Crystals of two elements compared by mean nearest-neighbour distance and longitudinal speed of sound

This entry covers 20 crystals of two elements. Their mean nearest-neighbour distance and longitudinal speed of sound were calculated with Tersoff, using LAMMPS 22 Jul 2025.

```
crystal    structure  mean nearest-neighbour distance (Å)  longitudinal speed of sound (km/s)
SiC         wurtzite                                1.888                               12.07
Si13Ge           R3m                                2.354                                8.04
Si7Ge3          Imm2                                2.370                                7.03
Si7Ge3            Cm                                2.367                                7.02
Si7Ge3           R3m                                2.369                                7.00
Si9Ge5            Cm                                2.372                                6.83
Si9Ge5           R3m                                2.378                                6.83
SiGe     zinc blende                                2.400                                6.42
SiGe              Pm                                2.381                                6.40
SiGe              Cm                                2.379                                6.40
SiGe            Pmma                                2.382                                6.39
SiGe            P3m1                                2.386                                6.39
SiGe           P-6m2                                2.376                                6.38
Si3Ge5         P-43m                                2.408                                6.10
ZnO         wurtzite                                1.971                                6.04
ZnO      zinc blende                                1.971                                6.03
SiGe3          P-4m2                                2.416                                5.82
SiGe11            Cm                                2.432                                5.50
SiGe7           Amm2                                2.425                                5.20
GaAs     zinc blende                                2.448                                4.85
```

The longitudinal speed of sound ranges from 4.85 km/s for GaAs to 12.07 km/s for SiC. Sorting by longitudinal speed of sound roughly sorts by mean nearest-neighbour distance in the opposite direction. The match is not exact. Compare SiGe (zinc blende) with ZnO (zinc blende). The longitudinal speed of sound of SiGe (zinc blende) is higher, at 6.42 km/s versus 6.03 km/s. Its mean nearest-neighbour distance, at 2.400 Å versus 1.971 Å, is larger all the same.